# Substitution energy and distance to the site's neighbours of chlorine-doped crystals

Here we give the substitution energy and distance to the site's neighbours of 19 chlorine-doped crystals. The values come from PBEsol calculations in VASP.

```
crystal      crystal structure                                                                defect  substitution energy (eV)  mean distance to neighbours (Å)
Zn4Be2Se3S3                 Cm                                            Cl-doped, cell of 36 atoms                      1.76                            2.456
PbSe                 rock salt                                            Cl-doped, cell of 32 atoms                     -0.28                            3.135
MgZnO2                   P-6m2                                            Cl-doped, cell of 32 atoms                      4.28                            2.341
HfSO                     P2_13                                            Cl-doped, cell of 24 atoms                      1.08                            2.883
Pb4Se3S                 P4/mmm                                            Cl-doped, cell of 32 atoms                     -0.37                            3.125
Cu2S                  I4_1/amd  Cl-doped, +0.75% biaxial strain in the (001) plane, cell of 24 atoms                      1.07                            2.342
VAg3Se3S                   R3m                                            Cl-doped, cell of 32 atoms                      0.22                            2.620
TiMoP2                    Imm2                                            Cl-doped, cell of 36 atoms                      1.86                            2.498
Cd4TeSeS2                 Pmm2                                            Cl-doped, cell of 32 atoms                      0.30                            2.772
ReO3                 ReO3 type                                            Cl-doped, cell of 32 atoms                      2.70                            2.311
PbS                  rock salt                                            Cl-doped, cell of 32 atoms                     -0.20                            3.063
PdS                  NiAs type    Cl-doped, +2% biaxial strain in the (0001) plane, cell of 36 atoms                      0.22                            2.672
NbN                    WC type                                            Cl-doped, cell of 36 atoms                      4.48                            2.335
Ni3Sn2S2                  R-3m                                            Cl-doped, cell of 28 atoms                      0.60                            2.237
CdHg2Te2Se                P3m1                                            Cl-doped, cell of 24 atoms                     -0.15                            2.957
CdPbTe2                   R-3m                                            Cl-doped, cell of 28 atoms                     -0.95                            3.195
ZnCdSeS                   P3m1                                            Cl-doped, cell of 36 atoms                      0.80                            2.724
TaNbN                     P31m                                            Cl-doped, cell of 27 atoms                      5.76                            2.316
LiFeP                   P4/nmm                                            Cl-doped, cell of 24 atoms                      1.53                            2.159
```

Of all crystals here, Cl-doped TaNbN has the highest substitution energy. Its value is 5.76 eV. The lowest substitution energy belongs to Cl-doped CdPbTe2, with -0.95 eV. The table shows a trend. When the substitution energy is higher, the distance to the site's neighbours is mostly smaller. Compare Cl-doped TiMoP2 and Cl-doped Ni3Sn2S2: substitution energy 1.86 eV and 0.60 eV, distance to the site's neighbours 2.498 Å and 2.237 Å. Here the crystal with the higher substitution energy has the larger distance to the site's neighbours, against the trend. The mean substitution energy is -0.45 eV for the 4 crystals that contain lead, and 1.77 eV for the rest. We treat the defects as neutral. Atoms are exchanged with the pure elements in the energies given.